**Computed density, formation energy, minimum direct gap and volume per atom for a set of crystals that contain zirconium**

This table gives calculated density, formation energy, minimum direct gap and volume per atom for 9 crystals that contain zirconium. The method is RPBE, and the program is SIESTA.

| crystal | structure | density (g/cm³) | formation energy (eV/atom) | minimum direct gap (eV) | volume per atom (Å³) |
|---|---|---|---|---|---|
| ZrSi3C4 | R3m | 3.82 | -0.08 | 1.10 | 12.148 |
| Ba2ZrSnO6 | Fm-3m | 6.27 | -2.65 | 3.23 | 15.371 |
| ZrHfO4 | Pmc2_1 | 4.28 | -3.28 | 4.23 | 21.587 |
| ZrHfO4 | P2_12_12 | 7.18 | -3.32 | 4.25 | 12.866 |
| Ba2ZrTiO6 | Amm2 | 5.83 | -3.15 | 2.35 | 14.520 |
| ZrSiO4 | Pmc2_1 | 3.29 | -2.68 | 3.03 | 15.428 |
| ZrHfO4 | Cmmm | 7.02 | -3.45 | 3.55 | 13.158 |
| Ba3ZrTi2O9 | Cmmm | 5.84 | -3.12 | 2.12 | 14.083 |
| ZrHfO4 | P2_1 | 7.60 | -3.48 | 3.78 | 12.151 |

The highest density belongs to ZrHfO4 (P2_1) (7.60 g/cm³), the lowest density to ZrSiO4 (3.29 g/cm³). As a rule, though not without exceptions, a higher density goes with a lower formation energy in this table. Ba2ZrSnO6 and ZrHfO4 (Pmc2_1) go against the tendency. With 6.27 g/cm³ against 4.28 g/cm³, the density of Ba2ZrSnO6 is higher, while its formation energy, -2.65 eV/atom, is higher than that of ZrHfO4 (Pmc2_1), -3.28 eV/atom. Averaged over the 4 crystals that contain hafnium, the density is 6.52 g/cm³. For the remaining crystals it is 5.01 g/cm³.